We calculated work function and mean nearest-neighbour distance for 12 films with (100) faces that contain tungsten. The method was PBE, and the program was Quantum ESPRESSO 7.5.

```
crystal          crystal structure                    film  work function (eV)  mean nearest-neighbour distance (Å)
W2Mo(100)                     C2/m                  14.3 Å                4.04                                2.698
Ta2WMo2(100)                  C2/m                  19.6 Å                3.98                                2.697
WMo(100)                      Cmmm                   9.5 Å                4.02                                2.661
HfWMoSi2Ge(100)                  –  8 Å, Hf at the surface                3.18                                2.650
ReW4(100)                     C2/m                  12.9 Å                4.36                                2.630
W3Mo2(100)                    C2/m                   6.5 Å                4.35                                2.619
WMo4(100)                     C2/m                   6.5 Å                4.16                                2.609
VWMoSi2Ge(100)                   –   8 Å, V at the surface                3.99                                2.596
WMoSi2Ge2(100)                   –  8 Å, Ge at the surface                4.42                                2.593
W3SbP2(100)                      –  9 Å, Sb at the surface                4.72                                2.531
WP2(100)                      C2/m                  14.9 Å                4.65                                2.417
W3P2C(100)                       –   9 Å, C at the surface                4.98                                2.310
```

The mean nearest-neighbour distance ranges from 2.310 Å for W3P2C(100) to 2.698 Å for W2Mo(100). Sorting by the mean nearest-neighbour distance roughly sorts the crystals by the work function in reverse. One exception involves W2Mo(100) and HfWMoSi2Ge(100). Of the two, W2Mo(100) has the larger mean nearest-neighbour distance, 2.698 Å to 2.650 Å. Its work function, at 4.04 eV, is larger than the 3.18 eV of HfWMoSi2Ge(100). A further exception is ReW4(100) compared with VWMoSi2Ge(100). The mean nearest-neighbour distance of ReW4(100) is larger: 2.630 Å versus 2.596 Å. Its work function is still larger: 4.36 eV versus 3.99 eV.